Results: mean nearest-neighbour distance and band gap of films that contain phosphorus

Below are the mean nearest-neighbour distance and band gap of 7 films that contain phosphorus. Every value was computed with WC using GPAW.

```json
[
  {"crystal": "Ga3AsP2(11-20)", "crystal structure": "P3m1", "film": "7.8 Å", "mean nearest-neighbour distance (Å)": 2.37, "band gap (eV)": 1.08},
  {"crystal": "Al3GaAs3P(010)", "crystal structure": "Cm", "film": "6.0 Å", "mean nearest-neighbour distance (Å)": 2.40, "band gap (eV)": 0.28},
  {"crystal": "Ga2AsP(11-20)", "crystal structure": "R3m", "film": "4.0 Å", "mean nearest-neighbour distance (Å)": 2.34, "band gap (eV)": 1.76},
  {"crystal": "SrSiP(001)", "crystal structure": "–", "film": "9 Å, Si at the surface", "mean nearest-neighbour distance (Å)": 2.40, "band gap (eV)": 0.00},
  {"crystal": "SrPbP(001)", "crystal structure": "–", "film": "9 Å, Pb at the surface", "mean nearest-neighbour distance (Å)": 2.69, "band gap (eV)": 0.00},
  {"crystal": "GaP(110)", "crystal structure": "zinc blende", "film": "5.8 Å", "mean nearest-neighbour distance (Å)": 2.36, "band gap (eV)": 0.36},
  {"crystal": "SrSnP(001)", "crystal structure": "–", "film": "9 Å, Sn at the surface", "mean nearest-neighbour distance (Å)": 2.62, "band gap (eV)": 0.00}
]
```

Ga3AsP2(11-20) and GaP(110) have almost the same mean nearest-neighbour distance (2.37 Å and 2.36 Å), but their band gap differs clearly: 1.08 eV against 0.36 eV. A larger mean nearest-neighbour distance tends to go with a smaller band gap, although not in every case. One exception is Ga3AsP2(11-20) against GaP(110): Ga3AsP2(11-20) has the larger mean nearest-neighbour distance (2.37 Å against 2.36 Å), yet its band gap is larger, at 1.08 eV compared with 0.36 eV.